**Computed mean nearest-neighbour distance and surface energy of films that contain sulfur**

The data cover 9 films that contain sulfur. For each one the table gives the mean nearest-neighbour distance and surface energy. We calculated them with SevenNet-l3i5, using SevenNet.

| crystal | crystal structure | film | mean nearest-neighbour distance (Å) | surface energy (J/m²) |
|---|---|---|---|---|
| CaSO4(110) | F-43m | 9.0 Å | 1.588 | 0.42 |
| CaCdS2O8(010) | Amm2 | 3.5 Å | 1.639 | 0.31 |
| BeS(10-10) | wurtzite | 17.7 Å | 2.081 | 0.54 |
| MgZnCd2S2O2(110) | Amm2 | 8.7 Å | 2.099 | 0.63 |
| TaInS2O2(100) | Cmmm | 10.1 Å | 2.134 | 0.81 |
| Zn2CdS3(100) | Cmc2_1 | 11.9 Å | 2.349 | 0.35 |
| Li2Ga2Se3S(010) | Cm | 7.9 Å | 2.361 | 0.17 |
| Sc2GeS4(100) | I-4m2 | 5.2 Å | 2.463 | 0.19 |
| SrCa4S5(11-20) | R-3m | 6.1 Å | 2.814 | 0.95 |

In this table, the mean nearest-neighbour distance says little about the surface energy. The surface energy is highest for SrCa4S5(11-20) and lowest for Li2Ga2Se3S(010). The values are 0.95 J/m² and 0.17 J/m².